Table: transverse speed of sound, mean nearest-neighbour distance and Poisson's ratio of crystals that contain zirconium

The table lists 16 crystals that contain zirconium together with their transverse speed of sound, mean nearest-neighbour distance and Poisson's ratio. All values were calculated with SevenNet-l3i5 in SevenNet 0.13.0.

| crystal | structure | transverse speed of sound (km/s) | mean nearest-neighbour distance (Å) | Poisson's ratio |
|---|---|---|---|---|
| Zr2CoCu | Pm | 1.5 | 2.68 | 0.434 |
| ZrCo3 | Cu3Au type | 2.2 | 2.65 | 0.390 |
| Zr3HfN4 | Pm-3m | 3.7 | 2.30 | 0.290 |
| Zr3NbN4 | Pm-3m | 3.9 | 2.29 | 0.304 |
| RbLaZr2O6 | P4/mmm | 3.7 | 2.26 | 0.279 |
| Zr2HfNb2N5 | I4mm | 3.4 | 2.24 | 0.331 |
| Zr2HfTiN4 | Cm | 3.9 | 2.24 | 0.285 |
| ZrHfTaN3 | P3m1 | 2.8 | 2.22 | 0.347 |
| Ca2Zr2SO5 | Pmn2_1 | 3.8 | 2.20 | 0.277 |
| ZrHfAlN3 | P3m1 | 3.5 | 2.15 | 0.325 |
| ZrNb2Pb3O9 | Pm | 2.5 | 2.15 | 0.313 |
| ZrTiO2 | P-6 | 3.7 | 2.11 | 0.317 |
| ZrCr3N4 | R-3m | 3.4 | 2.11 | 0.372 |
| ZrHf2SnO8 | Cm | 2.5 | 2.07 | 0.386 |
| ZrSi2Ge2C | Imm2 | 1.4 | 2.07 | 0.442 |
| ZrHf3Zn4O12 | R3 | 3.0 | 2.01 | 0.295 |

Sorting the rows by transverse speed of sound reveals a pattern. Crystals whose transverse speed of sound is higher tend to have a Poisson's ratio that is lower, though not in every case. ZrCr3N4 and ZrNb2Pb3O9 go against this tendency. ZrCr3N4 has the higher transverse speed of sound of the two (3.4 km/s and 2.5 km/s), but its Poisson's ratio of 0.372 is higher than that of ZrNb2Pb3O9, which is 0.313. Zr3NbN4 and RbLaZr2O6 also go against the tendency. With 3.9 km/s, the transverse speed of sound of Zr3NbN4 is higher than the 3.7 km/s of RbLaZr2O6. Its Poisson's ratio, however, is higher, at 0.304 compared with 0.279.